Table of band gap, effective hole mass and effective electron mass for crystals that contain zirconium

For 9 crystals that contain zirconium, we calculated the band gap, effective hole mass and effective electron mass with mBJ, running VASP 6.6.1. Here is what came out. The crystal structures were relaxed beforehand with r2SCAN. The mean atomic mass needs no calculation, since the formula fixes it.

| crystal | structure | band gap (eV) | hole mass (mₑ) | mean atomic mass (u) | electron mass (mₑ) |
|---|---|---|---|---|---|
| ZrHf2SnSe8 | I-42m | 0.86 | 0.6 | 99.89 | 0.663 |
| ZrTiPb2O6 | Fm-3m | 3.11 | 0.6 | 64.95 | 0.922 |
| ZrTiSn2O6 | P4mm | 1.52 | 0.6 | 47.25 | 1.288 |
| Zr2Pb3O7 | I4/mmm | 3.11 | 0.6 | 76.34 | 0.498 |
| ZrHf2SnS8 | I-42m | 1.57 | 0.8 | 68.62 | 0.657 |
| CaZrO3 | Cmcm | 4.64 | 1.0 | 35.86 | 0.768 |
| BaSr2Zr3O9 | P4/mmm | 4.23 | 1.7 | 48.68 | 0.600 |
| ZrHf2SnO8 | I-42m | 5.25 | 1.9 | 57.91 | 1.481 |
| KScZr2O6 | Amm2 | 4.43 | 2.2 | 36.25 | 1.671 |

On the whole, the band gap follows the effective hole mass upward, although some crystals may not fit the trend. ZrHf2SnS8 and ZrTiPb2O6 go against this. The effective hole mass of ZrHf2SnS8 is larger (0.8 mₑ versus 0.6 mₑ), but its band gap, 1.57 eV, is smaller than the 3.11 eV of ZrTiPb2O6. Here is the effective hole mass along one group: ZrHf2SnO8 1.9 mₑ, ZrHf2SnS8 0.8 mₑ, ZrHf2SnSe8 0.6 mₑ. It decreases at every step.